### Table of maximum atomic spin moment and degree of spin polarisation near the Fermi level for crystals of four elements

The table below gives the maximum atomic spin moment and degree of spin polarisation near the Fermi level of 16 crystals of four elements, all calculated with r2SCAN+rVV10 in the unnamed plane-wave code. The geometries were taken from an earlier relaxation with PBE.

| crystal | structure | max. spin moment of an atom (μB) | degree of spin polarisation (%) |
|---|---|---|---|
| Co3PtSi2Ge2 | Amm2 | 0.943 | 51 |
| SrRu2PbO6 | I-42m | 1.127 | 79 |
| SrCaRu2O6 | I-42m | 1.136 | 96 |
| InCoAgSb | Pmn2_1 | 1.148 | 3 |
| BaSrRu2O6 | I-42m | 1.151 | 76 |
| CuAuPtRu | Pmm2 | 1.170 | 3 |
| CoCuAuPt | Pmm2 | 2.217 | 43 |
| Mn3Zn2Cr3C2 | P-4m2 | 2.708 | 16 |
| MnCrAlSb | P2_1 | 2.936 | 68 |
| SrHfFe2O6 | P4/mmm | 3.017 | 58 |
| SrZrFe2O6 | P4/mmm | 3.095 | 58 |
| SrFe2SnO6 | P4/mmm | 3.151 | 26 |
| LaYFe2O6 | P4/mmm | 3.169 | 48 |
| Sr2HfFeO6 | Fm-3m | 3.250 | 99 |
| FeSnBi2O6 | Cm | 3.378 | 67 |
| VMnB2S6 | R-3 | 4.107 | 100 |

No consistent connection between the maximum atomic spin moment and the degree of spin polarisation near the Fermi level can be seen among these crystals. A mean degree of spin polarisation near the Fermi level of 32 % is found for the 3 crystals that contain platinum, and one of 61 % for the remainder.